This table covers 11 crystals that contain antimony. Their density, mean nearest-neighbour distance and density of states near the Fermi level were calculated with PBE using VASP.

| crystal | density (g/cm³) | mean nearest-neighbour distance (Å) | DOS within 0.2 eV of the Fermi level (states/eV per atom) |
|---|---|---|---|
| Mo3Sb2 (R-3m) | 8.93 | 2.7642 | 0.8 |
| AuSn2Sb (P-3m1) | 8.43 | 2.9621 | 0.5 |
| SmSbTe (P4/nmm) | 7.30 | 3.1603 | 2.5 |
| Sr2MnReSb4 (I-4m2) | 6.97 | 2.9566 | 0.5 |
| In3Sb2N (Immm) | 6.91 | 2.5920 | 0.3 |
| AlCu2Sb (Pmn2_1) | 6.76 | 2.5589 | 0.3 |
| SrDyCdSbO6 (F-43m) | 6.64 | 2.2011 | 0.5 |
| SbSe (rock salt) | 6.19 | 2.9975 | 0.7 |
| Ga2TlSb3 (I-4m2) | 5.98 | 2.7442 | 0.1 |
| Ga2In2Sb3P (R3m) | 5.14 | 2.6652 | 0.1 |
| Ga4Sb2AsP (R3m) | 5.00 | 2.5149 | 0.0 |

Crystals with a higher density of states near the Fermi level tend to have a higher density as well. Against the trend, SbSe combines a higher density of states near the Fermi level than In3Sb2N (0.7 states/eV per atom versus 0.3 states/eV per atom) with a lower density (6.19 g/cm³ versus 6.91 g/cm³). Mo3Sb2 shows the highest density in the table (8.93 g/cm³), while Ga4Sb2AsP shows the lowest (5.00 g/cm³).